Below are the defect formation energy and maximum shift of a host atom of 12 germanium vacancies. They come from PBEsol calculations in GPAW.

```
crystal   crystal structure                                                                                 defect  defect formation energy (eV)  max. shift of a host atom (Å)
GeTe              rock salt                                                           Ge vacancy, cell of 31 atoms                         0.585                          0.038
SiGeO4              P-42_1m                                                           Ge vacancy, cell of 23 atoms                        11.086                          0.106
Si3Ge3N8                 R3                                                           Ge vacancy, cell of 27 atoms                         8.465                          0.139
CoGe                  P2_13                                                           Ge vacancy, cell of 31 atoms                         1.462                          0.139
GeC                   P-6m2                                                           Ge vacancy, cell of 35 atoms                         3.034                          0.226
SiGe                  P-3m1  Ge vacancy (next to 4 Ge), −1.2% biaxial strain in the (0001) plane, cell of 31 atoms                         1.980                          0.434
Si3Ge5                   Cm                                             Ge vacancy (site 4 of 5), cell of 31 atoms                         2.913                          0.494
Si5Ge3                 Cmm2                                   Ge vacancy (next to 1 Ge and 3 Si), cell of 31 atoms                         3.116                          0.538
SiGe5                 I-4m2                                             Ge vacancy (site 3 of 3), cell of 29 atoms                         2.857                          0.547
GeO2                 P3_121                                                           Ge vacancy, cell of 26 atoms                        11.924                          0.647
Ge7C                   C2/m                                             Ge vacancy (site 1 of 5), cell of 31 atoms                         1.975                          0.701
Ge3Sn                P6_3mc                                            Ge vacancy (next to 4 Ge), cell of 31 atoms                         1.317                          2.063
```

Here, knowing the defect formation energy says little about the maximum shift of a host atom. For maximum shift of a host atom, the Ge vacancy in Ge3Sn stands at the top with 2.063 Å. The Ge vacancy in GeTe stands at the bottom with 0.038 Å. The energies are for neutral defects. Atoms are taken from or given to the pure elements.